The table lists gap between filled and empty levels, distance to the site's neighbours and change in volume per atom for 9 point defects in crystals that contain oxygen, calculated with PBEsol in the unnamed code.

| crystal | crystal structure | defect | gap between filled and empty levels (eV) | mean distance to neighbours (Å) | change in volume (%) |
|---|---|---|---|---|---|
| YAlO3 | Pnma | Ge-doped, cell of 40 atoms | 0.25 | 2.037 | 2.51 |
| BaZrO3 | P6_3/mmc | P-doped, cell of 30 atoms | 0.00 | 2.706 | 2.39 |
| SnSiO4 | I-4 | 5% F | 0.60 | 1.626 | 2.00 |
| ZrO2 | Pca2_1 | F-doped, cell of 24 atoms | 0.00 | 2.227 | 0.86 |
| InCuO2 | P6_3/mmc | 12.5% Sn, −3.6% biaxial strain in the (0001) plane | 0.00 | 2.100 | 0.58 |
| LaNbO4 | I4_1/a | Ta-doped, cell of 48 atoms | 4.15 | 1.871 | 0.00 |
| ZnO | wurtzite | 6.25% N | 0.00 | 1.926 | -0.12 |
| ScTaO4 | P2/c | 12.5% Ir | 0.06 | 1.968 | -0.29 |
| GaCuO2 | Pna2_1 | 12.5% Al | 0.22 | 1.783 | -0.79 |

Crystals with a larger gap between filled and empty levels mostly have a smaller distance to the site's neighbours. Compare Ge-doped YAlO3 (gap between filled and empty levels 0.25 eV, distance to the site's neighbours 2.037 Å) with ZnO with 6.25% N (gap between filled and empty levels 0.00 eV, distance to the site's neighbours 1.926 Å). Here the crystal with the larger gap between filled and empty levels has the larger distance to the site's neighbours.